The table lists volume per atom, minimum direct gap and density for 6 crystals that contain titanium, calculated with SCAN+rVV10 in VASP 6.6.1.

\begin{tabular}{lrrrr}
\hline
crystal & structure & volume per atom (Å³) & minimum direct gap (eV) & density (g/cm³) \\
\hline
Mg2TiGeO6 & C2/m & 9.32 & 2.8 & 4.7 \\
SrTiO3 & cubic perovskite & 11.88 & 2.7 & 5.1 \\
TiO2 & P4\_2/mnm & 10.36 & 2.2 & 4.3 \\
TiO2 & rutile & 10.36 & 2.2 & 4.3 \\
TiPtGe & half-Heusler & 17.07 & 2.1 & 10.2 \\
TiS3 & P2\_1/m & 18.48 & 0.5 & 3.2 \\
\hline
\end{tabular}

Of all entries, Mg2TiGeO6 has the largest minimum direct gap, 2.8 eV, and TiS3 the smallest minimum direct gap, 0.5 eV. A larger volume per atom generally goes with a smaller minimum direct gap here, though not in every case. Compare SrTiO3 and TiO2 (P4_2/mnm). SrTiO3 has a larger volume per atom (11.88 Å³ vs 10.36 Å³), but its minimum direct gap is larger: 2.7 eV vs 2.2 eV.